# Calculated elastic constant C11 and elastic constant C44 of crystals that contain yttrium

For 18 crystals that contain yttrium, the elastic constant C11 and elastic constant C44 were calculated with PET-OMAD-S using UPET, and the results are given in the following table.

```
crystal	C11 (GPa)	C44 (GPa)
YSc4N5 (I4/mmm)	397.1	149.8
YSc2AlN4 (P4/mmm)	384.0	137.1
YAlIn2N4 (I4/mmm)	280.7	132.6
Y6ScAlN8 (R-3m)	314.6	117.8
Y2ScInN4 (P4mm)	315.3	106.6
Y3InN4 (I4/mmm)	299.8	99.6
Y6ScGaN8 (R-3m)	304.4	92.2
YRh2 (cubic Laves)	231.8	82.0
YAlGaN3 (P3m1)	355.8	70.5
YAsO4 (I4_1/a)	251.6	57.6
YNiSb (half-Heusler)	196.9	48.7
YCu5 (P6/mmm)	169.5	44.8
YInN2 (P3m1)	189.7	42.0
YAuO2 (P6_3/mmc)	182.7	38.1
YAg (CsCl type)	92.9	35.7
YCu2Pb (Heusler)	105.9	35.2
YTlS2 (R-3m)	88.5	28.2
YTlSe2 (R-3m)	74.2	26.1
```

No crystal in the table exceeded YSc4N5 in elastic constant C44 (149.8 GPa), and none fell below YTlSe2 (26.1 GPa). Crystals with a higher elastic constant C11 tended to have a higher elastic constant C44 as well. Compared with YAlIn2N4, YAlGaN3 had a higher elastic constant C11, 355.8 GPa against 280.7 GPa, and yet a lower elastic constant C44, 70.5 GPa against 132.6 GPa, contrary to the tendency. Splitting the table gave a mean elastic constant C44 of 120.7 GPa for the 5 crystals that contain scandium and of 57.0 GPa for the others.